Crystals of three elements: calculated effective hole mass, mean nearest-neighbour distance and density

In the table below are the effective hole mass, mean nearest-neighbour distance and density of 9 crystals of three elements. These values were not taken from elsewhere but calculated by us with WC in Quantum ESPRESSO 7.5.

```
crystal                     hole mass (mₑ)  mean nearest-neighbour distance (Å)  density (g/cm³)
TiCoSb (half-Heusler)                  0.7                                2.519            7.707
CaMg2Bi2 (P-3m1)                       0.1                                2.988            5.704
LuScF6 (P-3m1)                         2.7                                2.119            5.556
MgZn3O4 (Amm2)                         0.6                                1.943            4.773
CsPbBr3 (cubic perovskite)             0.1                                3.181            4.745
AgNO3 (R3m)                            2.1                                1.533            4.662
CaBe2As2 (P-3m1)                       0.2                                2.438            3.978
CaMg2Sb2 (P-3m1)                       0.2                                2.916            3.974
B2PN (P-4m2)                           0.3                                1.730            3.205
```

If we group together the 3 crystals that contain calcium, their mean effective hole mass comes to 0.2 mₑ, while the other crystals average 1.1 mₑ. As the mean nearest-neighbour distance becomes larger, the effective hole mass generally becomes smaller, though a few crystals may depart from this pattern. This tendency does not hold everywhere. TiCoSb has a larger mean nearest-neighbour distance than B2PN (2.519 Å against 1.730 Å), yet its effective hole mass of 0.7 mₑ is larger than the 0.3 mₑ of B2PN.